Electron affinity, effective electron mass and mean nearest-neighbour distance across sheets that contain bismuth

Here are 6 sheets that contain bismuth with their electron affinity, effective electron mass and mean nearest-neighbour distance. The values come from r2SCAN+D3(BJ) calculations run in the unnamed code.

```
crystal            form  electron affinity (eV)  electron mass (mₑ)  mean nearest-neighbour distance (Å)
LuBiS2O    single layer                     3.9                 0.1                               2.4362
SiBiTe3    single layer                     3.8                 0.1                               2.6051
GeBiTe3    single layer                     4.1                 0.1                               2.6668
BiSbS2I2       2 layers                     3.9                 0.3                               2.7425
BiSbTeSe2      2 layers                     4.7                 0.1                               2.9310
Bi2Te3     single layer                     4.4                 0.1                               3.0947
```

There is a rough trend. A larger electron affinity usually comes with a larger mean nearest-neighbour distance. LuBiS2O and SiBiTe3 go against this. LuBiS2O has the larger electron affinity of the two (3.9 eV against 3.8 eV), yet its mean nearest-neighbour distance is smaller: 2.4362 Å against 2.6051 Å.